Here we compare transverse speed of sound and entropy at 298 K for 12 crystals of three elements. The values come from calculations with PET-OMAD-S, run in UPET 0.3.1.

```
crystal   structure  transverse speed of sound (km/s)  entropy at 298 K (J/(K·mol of atoms))
Y2HfB6         R-3m                              4.92                                     15
ZrHf2C3        Immm                              3.75                                     20
NaCaP         P-62m                              3.58                                     31
RuOs3Si4      Im-3m                              3.15                                     26
CaClF        P4/nmm                              3.08                                     28
Ta2AsP           Pc                              2.89                                     28
Zn4SeS3       P-43m                              2.66                                     31
MgPdF6          R-3                              2.66                                     22
SrHBr        P4/nmm                              2.23                                     30
ScGaPd2     Heusler                              1.76                                     39
MgCdSe2        P3m1                              1.67                                     39
Rb2IBr       P4/mmm                              1.30                                     58
```

- The highest transverse speed of sound belongs to Y2HfB6 (4.92 km/s). The lowest transverse speed of sound belongs to Rb2IBr (1.30 km/s).
- As a rule, a higher entropy at 298 K goes with a lower transverse speed of sound. Some crystals may not follow it.
- Not every crystal fits. NaCaP has a higher entropy at 298 K than MgPdF6 (31 J/(K·mol of atoms) against 22 J/(K·mol of atoms)), but a higher transverse speed of sound (3.58 km/s against 2.66 km/s).